## A comparison of distance to the site's neighbours and change in volume per atom for point defects in crystals that contain carbon

The table below lists the distance to the site's neighbours and change in volume per atom of 8 point defects in crystals that contain carbon, all of which were calculated with PET-OMat-S in UPET 0.3.1.

| crystal | crystal structure | defect | mean distance to neighbours (Å) | change in volume (%) |
|---|---|---|---|---|
| Ti2Nb2CN3 | Pmmm | V-doped, cell of 32 atoms | 2.18 | -0.29 |
| LaB2C2 | P4/mbm | 12.5% P | 1.87 | 5.80 |
| Ta3CN2 | R32 | B-doped, cell of 24 atoms | 2.27 | 1.27 |
| NbSiC2 | P3m1 | 16.7% N | 2.07 | -1.19 |
| ZrSiC2 | P6_3mc | Ta-doped, cell of 32 atoms | 2.04 | -1.13 |
| Ta2VC3 | I4/mmm | 25% Sc | 2.22 | 0.56 |
| Hf2TiCN2 | P3m1 | 25% Zr | 2.31 | 0.71 |
| Si3Ge5Sn3C | P3m1 | P-doped, cell of 36 atoms | 2.47 | -0.41 |

At 2.47 Å, the distance to the site's neighbours of P-doped Si3Ge5Sn3C is the largest in the table, whereas LaB2C2 with 12.5% P has the smallest distance to the site's neighbours, with 1.87 Å. The change in volume per atom does not follow the distance to the site's neighbours in any obvious pattern across this set of crystals.